Here are 8 films with (001) faces that contain fluorine with their mean nearest-neighbour distance, surface energy, electron affinity and band gap. These values come from PBEsol calculations run in GPAW 26.7.0.

```
crystal      crystal structure    film  mean nearest-neighbour distance (Å)  surface energy (J/m²)  electron affinity (eV)  band gap (eV)
SnF2(001)             P4_12_12   8.2 Å                                 2.07                    0.1                   2.198           3.60
NaAsF6(001)              Fm-3m   4.0 Å                                 1.83                    0.1                   4.012           5.42
NaBF4(001)                Cmcm   6.9 Å                                 1.55                    0.1                   1.540           7.70
RbF(001)             rock salt  14.0 Å                                 2.77                    0.2                   0.729           5.03
PbF2(001)                 Pnma  15.3 Å                                 2.38                    0.2                   2.053           4.23
NaF(001)             rock salt   6.9 Å                                 2.31                    0.3                   1.093           5.71
CaZnF4(001)             I4_1/a   5.5 Å                                 1.97                    0.5                   3.051           5.11
SrF2(001)                 Pnma  14.8 Å                                 2.42                    0.5                   1.011           6.22
```

In this set, NaAsF6(001) has the largest electron affinity, 4.012 eV, and RbF(001) the smallest, 0.729 eV. On the whole, mean nearest-neighbour distance and electron affinity move in opposite directions here. Where the mean nearest-neighbour distance is larger, the electron affinity is usually smaller. For SnF2(001) and NaBF4(001), the mean nearest-neighbour distance is 2.07 Å and 1.55 Å, and the electron affinity is 2.198 eV and 1.540 eV. Here the crystal with the larger mean nearest-neighbour distance has the larger electron affinity, against the tendency.